Computed birefringence, maximum zone-centre phonon frequency without LO shift and refractive index of crystals of three elements

Below you find the birefringence, maximum zone-centre phonon frequency without LO shift and refractive index for 8 crystals of three elements. The numbers are calculated values. We used r2SCAN in the unnamed plane-wave code.

| crystal | structure | birefringence, extraordinary less ordinary index | max. phonon at Γ, no LO shift (cm⁻¹) | long-wavelength refractive index |
|---|---|---|---|---|
| AlGa5N6 | P31m | 0.033 | 706.8 | 2.28 |
| Tl2SiF6 | Fm-3m | 0.000 | 714.1 | 1.59 |
| SrTiO3 | cubic perovskite | 0.000 | 535.3 | 2.37 |
| AlIn3O6 | R3 | -0.055 | 649.9 | 2.03 |
| AlI3O9 | P6_3 | -0.089 | 841.4 | 1.94 |
| ScAgO2 | P6_3/mmc | -0.091 | 673.6 | 2.32 |
| TiZnO3 | R-3 | -0.226 | 704.7 | 2.31 |
| AlGaS5 | I-4 | -0.638 | 480.2 | 2.72 |

AlI3O9 has the highest maximum zone-centre phonon frequency without LO shift in the table, at 841.4 cm⁻¹. AlGaS5 has the lowest maximum zone-centre phonon frequency without LO shift, at 480.2 cm⁻¹. In most cases a higher refractive index goes with a lower maximum zone-centre phonon frequency without LO shift. TiZnO3 and AlIn3O6 break the pattern. TiZnO3 has the higher refractive index, at 2.31 against 2.03. Its maximum zone-centre phonon frequency without LO shift, 704.7 cm⁻¹, is higher than the 649.9 cm⁻¹ of AlIn3O6.